The following table summarises the density of states near the Fermi level, change in volume per atom and distance to the site's neighbours of 14 point defects in crystals that contain titanium, each calculated with r2SCAN as implemented in the unnamed plane-wave code.

| crystal | crystal structure | defect | DOS within 0.4 eV of the Fermi level (states/eV per atom) | change in volume (%) | mean distance to neighbours (Å) |
|---|---|---|---|---|---|
| ZrTi2Ga4 | I4/mmm | Ta-doped, cell of 28 atoms | 0.58 | -1.295 | 2.74 |
| Ti2SiGe | Pmmm | Zn-doped, cell of 32 atoms | 0.58 | -0.318 | 2.78 |
| TiV3Al2C2 | P3m1 | Ge-doped, cell of 32 atoms | 0.51 | -0.281 | 2.81 |
| Ti3AlC | Pm-3m | Ga-doped, cell of 40 atoms | 0.64 | -0.190 | 2.93 |
| Sr2TiNbO6 | P4/mmm | Co-doped, cell of 40 atoms | 0.15 | 0.192 | 2.06 |
| ZrHfTi2Si8 | Cm | Ta-doped, cell of 24 atoms | 0.30 | 0.412 | 2.70 |
| ZrHfTi2Si4 | P-1 | Ge-doped, cell of 32 atoms | 0.34 | 0.436 | 2.68 |
| Ti3MoSi8 | Imm2 | Hf-doped, cell of 60 atoms | 0.37 | 0.810 | 2.71 |
| ZrTi4N5 | R-3m | 5% B | 0.38 | 0.846 | 2.15 |
| Ti3Ta3Al2C4 | P3m1 | 16.7% Ag | 0.33 | 0.875 | 2.45 |
| ZrTiPt2Si4 | Pm | 12.5% Au | 0.39 | 1.025 | 2.74 |
| NaTiO2 | R3m | Zr-doped, cell of 28 atoms | 0.38 | 3.086 | 2.11 |
| Zr2HfTiN4 | P2/m | 6.25% S | 0.37 | 3.253 | 2.44 |
| HfTi5N6 | C2/m | Bi-doped, cell of 36 atoms | 0.39 | 4.003 | 2.32 |

Among the crystals in the table, Ga-doped Ti3AlC has the highest density of states near the Fermi level (0.64 states/eV per atom) and Co-doped Sr2TiNbO6 has the lowest density of states near the Fermi level (0.15 states/eV per atom). Looking down the table, one sees that the density of states near the Fermi level mostly follows the distance to the site's neighbours: crystals with a larger distance to the site's neighbours usually have a higher density of states near the Fermi level. A comparison of Ta-doped ZrHfTi2Si8 with Zr-doped NaTiO2 runs against this tendency: Ta-doped ZrHfTi2Si8 has a larger distance to the site's neighbours (2.70 Å against 2.11 Å), and yet its density of states near the Fermi level, 0.30 states/eV per atom, is lower than the 0.38 states/eV per atom of Zr-doped NaTiO2. The distance to the site's neighbours hardly distinguishes Ta-doped ZrTi2Ga4 (2.74 Å) from Hf-doped Ti3MoSi8 (2.71 Å), but the density of states near the Fermi level does: 0.58 states/eV per atom against 0.37 states/eV per atom.